**Table of lattice parameter c, mean nearest-neighbour distance, static permittivity and electronic permittivity for crystals of space group R-3c**

This table gives lattice parameter c, mean nearest-neighbour distance, static permittivity and electronic permittivity for 7 crystals of space group R-3c, all values calculated with r2SCAN+D3(BJ)-ATM in the unnamed plane-wave code.

\begin{tabular}{lrrrr}
\hline
crystal & c (Å) & mean nearest-neighbour distance (Å) & static relative permittivity & electronic relative permittivity \\
\hline
Al2O3 & 12.968 & 1.8523 & 9.80 & 3.05 \\
TeO3 & 13.072 & 1.9152 & 12.59 & 4.53 \\
ZnCO3 & 14.908 & 1.4482 & 9.49 & 3.24 \\
YAlO3 & 12.607 & 1.9551 & 37.92 & 3.95 \\
Y2O3 & 15.025 & 2.2317 & 14.72 & 3.87 \\
CaCO3 & 16.871 & 1.4987 & 8.60 & 2.63 \\
MgCO3 & 14.889 & 1.4459 & 6.45 & 2.67 \\
\hline
\end{tabular}

Y2O3 has the largest mean nearest-neighbour distance in the table, at 2.2317 Å, and MgCO3 the smallest, at 1.4459 Å. In most cases the static permittivity is higher where the mean nearest-neighbour distance is larger. Although the mean nearest-neighbour distance of Y2O3 is larger than that of YAlO3 (2.2317 Å against 1.9551 Å), its static permittivity is lower (14.72 against 37.92).